# Calculated formation energy and effective electron mass across crystals of space group Imm2

The values of formation energy and effective electron mass in the table come from PBE calculations in Quantum ESPRESSO 7.5 on 9 crystals of space group Imm2. We derive the mean atomic mass from the formula, not from the calculations.

```
crystal      formation energy (eV/atom)  mean atomic mass (u)  electron mass (mₑ)
NaNO2                            −0.882                 17.25               3.150
YScAl3N5                         −1.210                 28.48               0.391
Mg4Zn3O7                         −2.085                 28.95               0.276
Al2InN3                          −0.862                 35.13               0.225
Ga2InN3                          −0.243                 49.38               0.077
Ga7AsP6                          −0.414                 53.49               0.088
LuScTa2O8                        −3.199                 59.15               1.004
Zn3Cd2TeSe4                      −0.603                 86.44               0.063
Zn4HgTeSe4                       −0.535                 90.56               0.047
```

Where the formation energy is higher, the effective electron mass is usually smaller. An exception is NaNO2, whose formation energy of −0.882 eV/atom is higher than that of Mg4Zn3O7 (−2.085 eV/atom), while its effective electron mass, 3.150 mₑ, is larger than that of Mg4Zn3O7, 0.276 mₑ. Ga2InN3 and Zn4HgTeSe4 likewise break the pattern. Ga2InN3 shows the higher formation energy, −0.243 eV/atom compared with −0.535 eV/atom, but its effective electron mass is larger, at 0.077 mₑ compared with 0.047 mₑ for Zn4HgTeSe4. Averaged over the 3 crystals that contain oxygen, the formation energy comes to −2.055 eV/atom, against −0.644 eV/atom for the rest.